The table below lists minimum direct gap, bulk modulus, longitudinal speed of sound and formation energy for 8 crystals of space group I4/m. All values were calculated with PBEsol in the unnamed code.

\begin{tabular}{lrrrr}
\hline
crystal & minimum direct gap (eV) & bulk modulus (GPa) & longitudinal speed of sound (km/s) & formation energy (eV/atom) \\
\hline
Ba4SrO5 & 1.98 & 78.99 & 4.698 & -2.6287 \\
Sc4AlN5 & 1.07 & 217.68 & 10.017 & -1.8503 \\
Ba2AgSbO6 & 0.98 & 110.89 & 4.842 & -1.7814 \\
ThIn4C4 & 0.61 & 126.72 & 4.840 & 0.7199 \\
Sr5TeSe4 & 2.26 & 42.91 & 4.099 & -1.9967 \\
ZrO2 & 4.26 & 104.78 & 5.715 & -3.3710 \\
Ba4CaO5 & 2.04 & 77.65 & 4.742 & -2.6364 \\
Ba4PbO5 & 2.53 & 81.48 & 4.354 & -2.2951 \\
\hline
\end{tabular}

Crystals with a higher longitudinal speed of sound mostly have a higher bulk modulus as well. It is a tendency, not a strict rule. Compare ZrO2 with ThIn4C4. ZrO2 has the higher longitudinal speed of sound of the two, 5.715 km/s against 4.840 km/s. Its bulk modulus is still lower, 104.78 GPa against 126.72 GPa. Another exception is Ba4CaO5 compared with Ba4PbO5. Ba4CaO5 has the higher longitudinal speed of sound, at 4.742 km/s against 4.354 km/s. Its bulk modulus is nonetheless lower, at 77.65 GPa against 81.48 GPa for Ba4PbO5. The longitudinal speed of sound ranges from 4.099 km/s for Sr5TeSe4 to 10.017 km/s for Sc4AlN5.